The table lists ionisation energy, band gap and electron affinity for 11 films with (010) faces. I calculated every value with HSE06, running VASP. For the geometries, I used structures relaxed with PBE.

| crystal | crystal structure | film | ionisation energy (eV) | band gap (eV) | electron affinity (eV) |
|---|---|---|---|---|---|
| ZrTiO4(010) | P2_12_12 | 10.3 Å | 7.7 | 4.43 | 3.30 |
| MgSiN2(010) | Pna2_1 | 13.0 Å | 6.4 | 4.21 | 2.14 |
| KScBr4(010) | Cmmm | 15.9 Å | 7.5 | 3.61 | 3.88 |
| Na2Au2TeSe(010) | Amm2 | 9.3 Å | 5.8 | 2.85 | 2.91 |
| SiGe3Sn2(010) | Cm | 4.3 Å, H-capped | 5.4 | 2.43 | 2.98 |
| Pb5TeS4(010) | C2/m | 4.3 Å | 5.2 | 2.23 | 2.98 |
| AlGa2Sb2As(010) | Imm2 | 4.3 Å | 5.4 | 1.76 | 3.60 |
| Ge3TeSeS(010) | Cm | 4.0 Å | 5.4 | 1.63 | 3.81 |
| SnS(010) | Pnma | 10.1 Å | 5.4 | 1.38 | 4.06 |
| Pb6SeS5(010) | C2/m | 19.2 Å | 4.7 | 0.78 | 3.93 |
| Al3SbAsP(010) | Imm2 | 6.2 Å | 5.4 | 0.45 | 4.91 |

ZrTiO4(010) has the highest ionisation energy in the table, at 7.7 eV, and Pb6SeS5(010) the lowest, at 4.7 eV. Where the band gap is larger, the ionisation energy tends to be higher too. Against this, Pb5TeS4(010) has a larger band gap than SnS(010) (2.23 eV against 1.38 eV), while its ionisation energy is lower: 5.2 eV against 5.4 eV. Taking the 4 crystals that contain sulfur, the mean ionisation energy is 5.2 eV, against 6.2 eV for the rest.